For 12 sheets that contain indium, the table gives the mean nearest-neighbour distance and band gap as we calculate them with PBE+D3(BJ), using Quantum ESPRESSO.

```
crystal	form	mean nearest-neighbour distance (Å)	band gap (eV)
GaIn3S4	single layer	2.4598	1.845
In4Se3S	single layer	2.6138	1.678
LiInI2Br2	2 layers	2.7696	1.562
InSe	turned 180°, Se over a hollow	2.6598	0.980
InTe	parallel, Te over a hollow	2.8232	0.965
In2Cd2O5	single layer	2.2439	0.913
GaInO2	single layer	2.0388	0.839
In2S3	2 layers	2.5810	0.832
InSbSe3	single layer	2.7705	0.726
InSb3Te3Se3	single layer	2.8457	0.517
InSbTe2S	single layer	2.8458	0.433
InPN2	2 layers	1.8123	0.000
```

InSbTe2S has the largest mean nearest-neighbour distance in the table, 2.8458 Å, and InPN2 has the smallest mean nearest-neighbour distance, 1.8123 Å. For these crystals, the mean nearest-neighbour distance tells us little about the band gap: the two show no clear relation. A close match in mean nearest-neighbour distance (2.7696 Å for LiInI2Br2, 2.7705 Å for InSbSe3) does not carry over to the band gap, which is 1.562 eV for LiInI2Br2 and 0.726 eV for InSbSe3.